## Point defects in crystals that contain lanthanum: density of states near the Fermi level, change in volume per atom and distance to the site's neighbours

Below are 8 point defects in crystals that contain lanthanum. For each, density of states near the Fermi level, change in volume per atom and distance to the site's neighbours were computed with PBE in GPAW.

| crystal | crystal structure | defect | DOS within 0.4 eV of the Fermi level (states/eV per atom) | change in volume (%) | mean distance to neighbours (Å) |
|---|---|---|---|---|---|
| LaCu2Ge2 | I4/mmm | 25% Al | 0.36 | 0.755 | 2.4949 |
| La6GaAs | P4/mmm | Ge-doped, cell of 32 atoms | 1.19 | 0.348 | 3.4575 |
| LaCu5 | P6/mmm | Y-doped, cell of 36 atoms | 0.59 | -1.090 | 3.1702 |
| La3Si2 | P4/mbm | Lu-doped, cell of 30 atoms | 0.99 | -1.002 | 3.1344 |
| Ca3LaSi8 | P-4m2 | 12.5% Al | 0.30 | 0.757 | 2.4486 |
| LaCu2Sn2 | P4/nmm | 12.5% Sb | 0.34 | -0.134 | 2.6210 |
| LaInPtSi2 | Pmm2 | 25% Ge | 0.37 | 1.840 | 2.6726 |
| La2Bi | I4/mmm | Ta-doped, cell of 30 atoms | 1.14 | -2.876 | 3.1994 |

Crystals with a higher density of states near the Fermi level tend to have a larger distance to the site's neighbours. LaCu2Ge2 with 25% Al and LaCu2Sn2 with 12.5% Sb go against this. LaCu2Ge2 with 25% Al has the higher density of states near the Fermi level (0.36 states/eV per atom against 0.34 states/eV per atom) but the smaller distance to the site's neighbours (2.4949 Å against 2.6210 Å). The mean density of states near the Fermi level is 0.43 states/eV per atom for the 3 crystals that contain copper, and 0.80 states/eV per atom for the rest.